Maximum atomic spin moment and maximum gap near the Fermi level in a set of point defects in crystals that contain selenium

Calculations with WC in SIESTA 5.4.2 provide the maximum atomic spin moment and maximum gap near the Fermi level of 9 point defects in crystals that contain selenium, which are given in the table below. The calculations use structures that had previously been relaxed with PBEsol.

```
crystal    crystal structure                                                                     defect  max. spin moment of an atom (μB)  max. gap near the Fermi level (eV)
Fe2Se3O9              P6_3/m                                               Fe vacancy, cell of 27 atoms                              3.85                                0.52
Cd5SeS4                   Cm                                                 Mn-doped, cell of 30 atoms                              4.32                                0.68
CdSeO3                  Pnma                                                                    4.17% N                              0.68                                2.18
PbPSe3                P2_1/c                                                  I-doped, cell of 40 atoms                              0.28                                0.87
AlCuSe2                I-42d                                        Cu-on-Al antisite, cell of 32 atoms                              0.00                                1.17
In2SeS                     –                                          Sb-doped, sheet, cell of 32 atoms                              0.39                                1.24
GaSe                       –                                 Se-on-Ga antisite, sheet, cell of 36 atoms                              0.37                                0.84
ZnSe                   I-4m2  H interstitial, +1.2% biaxial strain in the (001) plane, cell of 33 atoms                              0.32                                1.15
Cd4TeSeS2                R3m                        Cd vacancy (next to 1 S and 3 Se), cell of 31 atoms                              0.05                                0.61
```

For this set, the maximum gap near the Fermi level and the maximum atomic spin moment appear to be unrelated.